The table lists the mean nearest-neighbour distance and density of 12 crystals of space group Fmmm that contain silicon, as calculated with PBEsol in VASP 6.6.1.

| crystal | mean nearest-neighbour distance (Å) | density (g/cm³) |
|---|---|---|
| ThPt2Si2 | 2.5761 | 12.8 |
| HfMoSi | 2.5999 | 10.6 |
| W2MoSi6 | 2.5905 | 8.7 |
| CdPdSi | 2.6439 | 8.2 |
| NbMoSi | 2.5572 | 8.0 |
| ZrMoSi | 2.6035 | 7.4 |
| CdCuSi | 2.5953 | 7.2 |
| TiMoSi | 2.5310 | 6.5 |
| LaNi2Si2 | 2.4867 | 6.5 |
| LaCu2Si2 | 2.5515 | 6.4 |
| SiSn | 2.5138 | 4.3 |
| TiSiO4 | 1.6802 | 1.8 |

The largest mean nearest-neighbour distance in the table belongs to CdPdSi, at 2.6439 Å, and the smallest to TiSiO4, at 1.6802 Å. In most cases, the crystals with a larger mean nearest-neighbour distance are also those with a higher density. One exception concerns ZrMoSi and ThPt2Si2. The mean nearest-neighbour distance is larger for ZrMoSi (2.6035 Å) than for ThPt2Si2 (2.5761 Å), while the density of ZrMoSi, at 7.4 g/cm³, is lower than that of ThPt2Si2, at 12.8 g/cm³. The series TiMoSi 2.5310 Å, ZrMoSi 2.6035 Å, HfMoSi 2.5999 Å exchanges one element for the next member of its group, but the mean nearest-neighbour distance does not change monotonically along it.